Calculated electron affinity and ionisation energy of films with (010) faces

I calculated the electron affinity and ionisation energy of 10 films with (010) faces with PBE+D3(BJ), using CP2K, and the values are collected below. The calculations start from structures previously relaxed with PBEsol.

| crystal | crystal structure | film | electron affinity (eV) | ionisation energy (eV) |
|---|---|---|---|---|
| GaAlN2(010) | Pmc2_1 | 5.4 Å | 3.44 | 5.79 |
| AlGaInP3(010) | Imm2 | 7.9 Å | 4.15 | 5.39 |
| In2CuAuO4(010) | C2/m | 8.3 Å | 4.44 | 4.50 |
| Cu2SnS3(010) | Cc | 17.1 Å | 4.87 | 4.95 |
| Ga3AsP2(010) | Cm | 17.5 Å | 4.14 | 5.15 |
| InTe(010) | C2/m | 6.7 Å | 4.59 | 4.71 |
| MgCd3O4(010) | Amm2 | 8.7 Å | 5.27 | 5.29 |
| AlInB2Sb4(010) | Cm | 10.1 Å | 4.36 | 4.49 |
| ZnCd3HgTe5(010) | Cm | 9.1 Å | 3.76 | 5.10 |
| Mg5ZnO6(010) | Cmmm | 12.7 Å | 1.76 | 4.21 |

The electron affinity ranges from 1.76 eV for Mg5ZnO6(010) to 5.27 eV for MgCd3O4(010). I find no clear link between the electron affinity and the ionisation energy in this set.